Calculated quantities: surface energy and mean nearest-neighbour distance. Set: 18 films that contain aluminium. Method: SevenNet-0. Program: SevenNet 0.13.0.

```
crystal	crystal structure	film	surface energy (J/m²)	mean nearest-neighbour distance (Å)
AlGaSbAs(11-20)	P3m1	4.2 Å	0.3	2.4883
Al4CuRu(100)	P4/nmm	6.2 Å	1.1	2.4682
AlB2N3(100)	I-4m2	4.1 Å	1.9	1.5793
AlPd2(010)	Pnma	6.2 Å	1.4	2.5372
Al2CoRh(110)	P4/mmm	4.2 Å	2.1	2.4304
Al2O3(100)	C2/m	22.7 Å	0.6	1.8009
Al5Ag2(11-20)	R-3m	4.3 Å	0.8	2.6625
Al5Ni(100)	Cmmm	3.9 Å	0.7	2.4922
AlNi(100)	C2/m	21.4 Å	1.9	2.4339
Y3Al2(100)	P4_2/mnm	4.1 Å	1.0	2.9647
AlCu(100)	C2/m	13.9 Å	1.1	2.4553
AlGaSbP(11-20)	R3m	6.2 Å	0.5	2.4254
Al5As2N3(100)	I-4m2	7.1 Å	0.8	2.0267
AlInBiSb(11-20)	R3m	6.9 Å	0.3	2.7391
AlRu(110)	CsCl type	12.6 Å	2.4	2.5418
Al5Cu4Ag(010)	Cm	8.2 Å	0.9	2.4990
Sc4AlN5(110)	I4/mmm	4.4 Å	1.0	2.0569
VMnAlB2(010)	Amm2	5.8 Å	2.7	2.0140
```

In this set of crystals, mean nearest-neighbour distance shows no clear dependence on surface energy.